# A comparison of distance to the site's neighbours, change in volume per atom and gap between filled and empty levels across point defects in crystals that contain oxygen

The following table gives calculated values of distance to the site's neighbours, change in volume per atom and gap between filled and empty levels for 6 point defects in crystals that contain oxygen. All values were obtained with PBE in VASP.

| crystal | crystal structure | defect | mean distance to neighbours (Å) | change in volume (%) | gap between filled and empty levels (eV) |
|---|---|---|---|---|---|
| Al2SnPbO6 | R3 | 16.7% P | 2.5426 | 16.156 | 0.0 |
| HfGeSn2O8 | Imm2 | 25% Bi | 2.2058 | 3.134 | 0.0 |
| AlGaO3 | C2/m | 16.7% Zn | 1.9394 | 1.823 | 0.0 |
| TaNbO5 | Pmc2_1 | 5% N | 2.0046 | 0.595 | 1.0 |
| Ta3SbO10 | Pm | 5% N | 2.0471 | 0.125 | 0.9 |
| Li6Hf2O7 | C2/c | V-doped, cell of 30 atoms | 1.9920 | −3.686 | 0.2 |

In general, the change in volume per atom decreases as the gap between filled and empty levels increases, although the correspondence is not strict. TaNbO5 with 5% N departs from this tendency. Its gap between filled and empty levels is larger than that of V-doped Li6Hf2O7 (1.0 eV against 0.2 eV), yet its change in volume per atom is larger (0.595 % against −3.686 %).